Films that contain phosphorus compared by ionisation energy and electron affinity

Listed below are 11 films that contain phosphorus together with their ionisation energy and electron affinity, as calculated in GPAW 26.7.0 at the revPBE level. Before these calculations, the structures were relaxed using PBEsol, which is not the method used for the values here.

```
crystal          crystal structure    film  ionisation energy (eV)  electron affinity (eV)
Al2GaP3(11-20)                P3m1   7.7 Å                     5.5                     4.1
Zn2PI(11-20)                   R3m   6.0 Å                     5.4                     3.3
Ga2AsP(11-20)                 P3m1   3.9 Å                     5.4                     3.5
Al3As2P(010)                    Cc  11.9 Å                     5.4                     4.3
GaP(110)               zinc blende   9.6 Å                     5.2                     4.2
AlGa3As2P2(010)                 Cm   9.8 Å                     5.1                     4.3
In2AsP(11-20)                 P3m1   8.4 Å                     5.1                     3.6
In3SbP2(11-20)                P3m1   4.3 Å                     5.0                     3.3
AlGaSbP(11-20)                 R3m   6.2 Å                     4.9                     4.9
MgCd2AsP(11-20)               P3m1   4.2 Å                     4.8                     3.8
NbP(110)                    I4_1md   8.2 Å                     3.9                     3.8
```

Averaged over the 4 crystals that contain aluminium, the electron affinity is 4.4 eV. For the remaining crystals it is 3.6 eV. Across the table, the electron affinity does not follow the ionisation energy in any clear way.